Computed mean nearest-neighbour distance and density for crystals that contain zirconium

Using the unnamed code and PBE, we obtained the mean nearest-neighbour distance and density of 19 crystals that contain zirconium, listed in the table that follows. The mean atomic mass in the table is not a calculated quantity. It follows directly from the chemical formula.

| crystal | structure | mean nearest-neighbour distance (Å) | mean atomic mass (u) | density (g/cm³) |
|---|---|---|---|---|
| Zr6MnTe2 | P-62m | 2.827 | 95 | 7.39 |
| ZrPtSn | half-Heusler | 2.776 | 135 | 10.21 |
| ZrHfTi2Mo8 | P3m1 | 2.761 | 94 | 8.89 |
| Zr2Pb3Se7 | I4/mmm | 2.750 | 113 | 6.47 |
| Zr2Hf2Si4Se3S | I4mm | 2.654 | 77 | 6.90 |
| ZrVRu | P-62m | 2.607 | 81 | 7.97 |
| ZrCoAs | P4_2/mmc | 2.576 | 75 | 7.16 |
| ZrCoAs | P-42m | 2.552 | 75 | 7.19 |
| ZrTaIr2Si2 | Pmn2_1 | 2.532 | 119 | 12.70 |
| ZrHfTi2S8 | P2 | 2.393 | 52 | 4.10 |
| Zr4Te3SO4 | R3 | 2.349 | 70 | 6.45 |
| BaCaZr2O6 | Cmmm | 2.216 | 46 | 5.27 |
| ZrNb2N3 | I4/mmm | 2.195 | 53 | 7.83 |
| ZrNbWN3 | I4mm | 2.171 | 68 | 10.24 |
| Ba4ZrHfTi2O12 | Amm2 | 2.149 | 55 | 6.47 |
| ZrTi3TaN5 | I4mm | 2.116 | 49 | 7.75 |
| ZrHf3O8 | I-42m | 2.071 | 63 | 9.13 |
| Zr2HfSnO8 | Pmm2 | 2.063 | 51 | 7.22 |
| ZrSi2O6 | C2 | 1.668 | 27 | 2.75 |

Zr6MnTe2 has the largest mean nearest-neighbour distance in the table, at 2.827 Å, and ZrSi2O6 has the smallest mean nearest-neighbour distance, at 1.668 Å. On the whole, the mean atomic mass rises with the mean nearest-neighbour distance. One exception is given by BaCaZr2O6 and ZrHf3O8: the mean nearest-neighbour distance is larger for BaCaZr2O6 (2.216 Å) than for ZrHf3O8 (2.071 Å), while the mean atomic mass is lower for BaCaZr2O6 (46 u) than for ZrHf3O8 (63 u). Because PBE usually overestimates volumes by a small amount, the resulting densities are slightly too low.